# Computed density, volume per atom and minimum direct gap for crystals of four elements

Listed below are the density, volume per atom and minimum direct gap of 14 crystals of four elements, as calculated with PBEsol+U in VASP.

| crystal | density (g/cm³) | volume per atom (Å³) | minimum direct gap (eV) |
|---|---|---|---|
| Ba2HfTiO6 (Fm-3m) | 7.3 | 13.61 | 2.698 |
| Ba2HfTiO6 (Amm2) | 7.2 | 13.68 | 2.591 |
| HfSi2SnO8 (Immm) | 6.6 | 10.04 | 2.503 |
| Ba2TiSnO6 (Fm-3m) | 6.6 | 13.55 | 2.904 |
| Ba2TiSnO6 (P4/mmm) | 6.6 | 13.56 | 2.270 |
| Ba2ZrTiO6 (Fm-3m) | 6.1 | 13.78 | 2.608 |
| Ba2ZrTiO6 (Amm2) | 6.1 | 13.90 | 2.759 |
| ZrHfN2O (I4mm) | 6.0 | 17.28 | 1.997 |
| SrZnCdAs2 (P3m1) | 5.9 | 23.53 | 0.207 |
| Cu2ZnSnSe4 (I-4) | 5.8 | 22.48 | 0.210 |
| HfTiN2O (I4mm) | 5.7 | 15.87 | 1.758 |
| Sr2ZrTiO6 (P4/mmm) | 5.2 | 13.06 | 2.694 |
| TiCdSb2S6 (R3) | 4.5 | 22.22 | 0.883 |
| MgTiSb2S6 (R3) | 3.9 | 21.56 | 0.803 |

Sorting by minimum direct gap brings out a trend: the volume per atom is mostly smaller where the minimum direct gap is larger, even if not in every case. For Ba2ZrTiO6 (Amm2) and HfSi2SnO8 the tendency is reversed: minimum direct gap 2.759 eV against 2.503 eV, volume per atom 13.90 Å³ against 10.04 Å³, so Ba2ZrTiO6 (Amm2) has the larger minimum direct gap but the larger volume per atom. For the crystals that contain oxygen, 10 in number, the mean volume per atom is 13.83 Å³. The rest come to 22.45 Å³.